### A data brief on crystals that contain yttrium: formation energy, band gap and density

Listed here are 13 crystals that contain yttrium together with their formation energy, band gap and density. The values come from rSCAN calculations run in GPAW.

```
crystal            formation energy (eV/atom)  band gap (eV)  density (g/cm³)
LuYF6 (Fm-3m)                           -4.37           6.96              3.9
YGaO3 (R-3c)                            -2.96           4.65              6.2
LaYGa2O6 (R32)                          -2.95           4.39              6.7
YGaO3 (P6_3/mmc)                        -2.99           3.07              5.5
YAl2GaN4 (P3m1)                         -1.22           2.66              4.5
YAlN2 (P4/mmm)                          -1.21           0.92              5.0
YGaN2 (P-4m2)                           -0.96           0.79              5.3
YB6 (Pm-3m)                             -0.47           0.00              3.8
YGa6 (Pm-3m)                             0.43           0.00              4.2
LaYBe3As4 (P-6m2)                       -0.70           0.00              4.4
YC6 (Pm-3m)                              2.09           0.00              4.1
YMg3 (Fm-3m)                            -0.10           0.00              2.8
YSe (rock salt)                         -2.03           0.00              5.9
```

- In most cases, a crystal whose formation energy is higher has a smaller band gap.
- For YGaN2 and YSe, the relation is reversed. The formation energy of YGaN2 is higher (-0.96 eV/atom against -2.03 eV/atom), but its band gap is larger (0.79 eV against 0.00 eV).
- Of the crystals listed, 3 contain oxygen. Their mean band gap is 4.04 eV, compared with 1.13 eV for the others.